Calculated data: elastic constant C11 and Debye temperature of 10 crystals of space group R3 that contain oxygen. Method: MACE-MPA-0+D3(BJ). Program: MACE.

| crystal | C11 (GPa) | elastic Debye temperature (K) |
|---|---|---|
| CsCdAs3O6 | 20.21 | 151.2 |
| ZrPbBi2O6 | 142.36 | 195.0 |
| ScAlBi2O6 | 234.99 | 393.1 |
| ScGa2InO6 | 307.51 | 526.9 |
| TiZn2GeO6 | 310.65 | 467.8 |
| Mg2TiGeO6 | 322.24 | 690.1 |
| Sc2AlInO6 | 322.29 | 625.8 |
| ScGa3O6 | 330.12 | 569.3 |
| AlGa2InO6 | 347.83 | 579.1 |
| Mg2SiGeO6 | 384.86 | 798.0 |

Debye temperature and elastic constant C11 tend to rise together. Where the Debye temperature is higher, the elastic constant C11 is mostly higher. An example that breaks the trend is Mg2TiGeO6, whose Debye temperature of 690.1 K is higher than the 569.3 K of ScGa3O6, but whose elastic constant C11 of 322.24 GPa is lower than the 330.12 GPa of ScGa3O6. Debye temperature ranges from 151.2 K for CsCdAs3O6 to 798.0 K for Mg2SiGeO6.